## The effective hole masses of crystals that contain carbon

The table below gives the effective hole masses of 7 crystals that contain carbon, calculated with HSE06 in the unnamed plane-wave code. The crystal structures were relaxed beforehand with a different method, r2SCAN+rVV10. One column is not a result of the calculations at all: the mean atomic mass is given by the formula.

\begin{tabular}{lrr}
\hline
crystal & hole mass (mₑ) & mean atomic mass (u) \\
\hline
CuCNO (Cm) & 3.0 & 26 \\
CO2 (rutile) & 2.9 & 15 \\
HCCl2 (P2\_1/c) & 2.7 & 21 \\
NaCNO (Cm) & 2.4 & 16 \\
Se2C (rutile) & 1.5 & 57 \\
AgCNO (Cm) & 1.4 & 37 \\
Te2C (rutile) & 0.5 & 89 \\
\hline
\end{tabular}

Here mean atomic mass and effective hole mass tend to go in opposite directions: where the mean atomic mass is higher, the effective hole mass is mostly smaller. CuCNO and NaCNO run against this: CuCNO has the higher mean atomic mass (26 u against 16 u), yet its effective hole mass is larger (3.0 mₑ against 2.4 mₑ).

Keep in mind that such calculations say nothing about whether every one of these crystals can actually be made, and some are known only on paper.